**Calculated elastic constant C11 and effective hole mass for crystals that contain sodium**

This table covers 12 crystals that contain sodium. Their elastic constant C11 and effective hole mass were calculated in VASP at the PBEsol level. These results say nothing about whether each crystal can be made, and some are known only on paper.

```
crystal            C11 (GPa)  hole mass (mₑ)
NaSrSb (P-62m)         56.07            0.24
Na2AgI3 (P-3m1)        36.12            0.84
K2Na3Cl5 (I4/mmm)      35.82            2.09
NaAg2IBr2 (P3m1)       48.90            0.77
BaNaP (P-62m)          61.70            0.31
NaCaSb (P4/nmm)        36.92            1.81
NaGaSe2 (I-42d)        63.49            0.45
NaH (rock salt)        47.76            1.41
NaAgBr2 (P4/mmm)       51.10            0.57
Na3CaYTe4 (P-43m)      36.48            0.88
Na2Zn3Te4 (P-43m)      46.65            0.24
K3NaTe2O8 (P-3m1)      45.31            2.97
```

Broadly, a larger effective hole mass goes with a lower elastic constant C11 in this set. Despite an effective hole mass of 0.57 mₑ, larger than the 0.24 mₑ of Na2Zn3Te4, NaAgBr2 has an elastic constant C11 of 51.10 GPa, which is higher than the 46.65 GPa of Na2Zn3Te4.